# Oxygen vacancies and their defect formation energy, outward shift of the neighbours and gap between filled and empty levels

Calculated values of defect formation energy, outward shift of the neighbours and gap between filled and empty levels are reported here for 11 oxygen vacancies. They were obtained with VASP at the PBE level.

| crystal | crystal structure | defect | defect formation energy (eV) | mean outward shift of neighbours (Å) | gap between filled and empty levels (eV) |
|---|---|---|---|---|---|
| Ca4Al6O13 | I-43m | O vacancy (4-fold site), cell of 45 atoms | 5.886 | 0.131 | 1.46 |
| TaNbO5 | Pmm2 | O vacancy (site 2 of 7), cell of 27 atoms | 5.640 | 0.089 | 0.00 |
| Mg2TiGeO6 | R3 | O vacancy (site 1 of 2), cell of 39 atoms | 4.349 | 0.059 | 2.19 |
| SrTiO3 | Amm2 | O vacancy (5-fold site), cell of 29 atoms | 5.285 | 0.048 | 0.00 |
| YClO | P4/nmm | O vacancy, cell of 23 atoms | 6.307 | 0.028 | 1.76 |
| LaYAl2O6 | R32 | O vacancy (5-fold site), cell of 39 atoms | 6.249 | −0.005 | 1.81 |
| ZrTiO4 | Pmc2_1 | O vacancy (next to 2 Ti), cell of 23 atoms | 5.837 | −0.014 | 0.38 |
| Ta3NbO10 | Pm | O vacancy (site 8 of 10), cell of 27 atoms | 5.745 | −0.017 | 0.28 |
| Zr2HfSiO8 | Cmm2 | O vacancy (site 2 of 4), cell of 23 atoms | 6.405 | −0.040 | 0.20 |
| MgZnO2 | P-4m2 | O vacancy, cell of 31 atoms | 4.708 | −0.090 | 2.06 |
| CdO | zinc blende | O vacancy, cell of 31 atoms | 2.359 | −0.203 | 1.00 |

The O vacancy in Ca4Al6O13 shows the largest outward shift of the neighbours of all entries, 0.131 Å. At the other end of the range lies the O vacancy in CdO, with −0.203 Å. For the crystals considered here, knowing the defect formation energy gives little indication of the outward shift of the neighbours. A similar defect formation energy does not imply a similar outward shift of the neighbours: the O vacancy in Ca4Al6O13 and the O vacancy in ZrTiO4 have a defect formation energy of 5.886 eV and 5.837 eV respectively, whereas their outward shifts of the neighbours are 0.131 Å and −0.014 Å.

The defect energies correspond to neutral defects, referenced to the pure elements for any atoms added or removed.